The table below lists ionisation energy, electron affinity and band gap for 7 films that contain silicon, all calculated with r2SCAN in VASP. Before these calculations, the structures were relaxed with a different method, PBEsol.

```
crystal,crystal structure,film,ionisation energy (eV),electron affinity (eV),band gap (eV)
Si3Sn(100),Pmma,"4.0 Å, H-capped",5.2,3.088,2.1
SiO2(0001),P3_121,10.9 Å,8.7,4.473,4.3
SiGe(100),Iba2,"10.2 Å, H-capped",4.2,3.988,0.3
LaSi(010),Pnma,4.0 Å,2.6,2.231,0.4
Hg5Si2Ge3S5(11-20),–,"9 Å, Si at the surface",5.3,4.612,0.7
Si3C(100),Pmn2_1,10.0 Å,5.0,4.424,0.6
SiGeSn(100),C2/m,"6.2 Å, H-capped",4.8,3.565,1.3
```

Hg5Si2Ge3S5(11-20) comes out on top for electron affinity with 4.612 eV, while LaSi(010) sits at the bottom with 2.231 eV. Sorting by ionisation energy mostly sorts by electron affinity as well: crystals with a higher ionisation energy generally show a larger electron affinity. Si3Sn(100) goes against this: its ionisation energy is higher than that of SiGe(100) (5.2 eV against 4.2 eV), yet its electron affinity is smaller (3.088 eV against 3.988 eV). Although Si3Sn(100) and Hg5Si2Ge3S5(11-20) nearly match in ionisation energy, at 5.2 eV and 5.3 eV, they are well apart in electron affinity, at 3.088 eV and 4.612 eV.